For 6 crystals of space group Pmn2_1 we collect here the lattice parameter a and bulk modulus, obtained from calculations with PBE in CP2K. The mean atomic mass is not a result of the calculations. It follows directly from the chemical formula.

| crystal | a (Å) | mean atomic mass (u) | bulk modulus (GPa) |
|---|---|---|---|
| Pb2SeS | 4.33 | 131 | 43 |
| HgCdSe2 | 4.43 | 118 | 44 |
| NiPdGe2 | 3.59 | 78 | 122 |
| SiGe2 | 4.01 | 58 | 68 |
| Ge3C | 3.63 | 57 | 88 |
| TiPdSi2 | 3.91 | 53 | 143 |

On the whole, the mean atomic mass is lower in crystals whose bulk modulus is higher, although not in every case. The tendency breaks down for NiPdGe2 and SiGe2: NiPdGe2 has the higher bulk modulus of the two (122 GPa against 68 GPa), yet its mean atomic mass (78 u) is higher than that of SiGe2 (58 u). In this set, no crystal exceeds TiPdSi2 in bulk modulus (143 GPa), and none falls below Pb2SeS (43 GPa).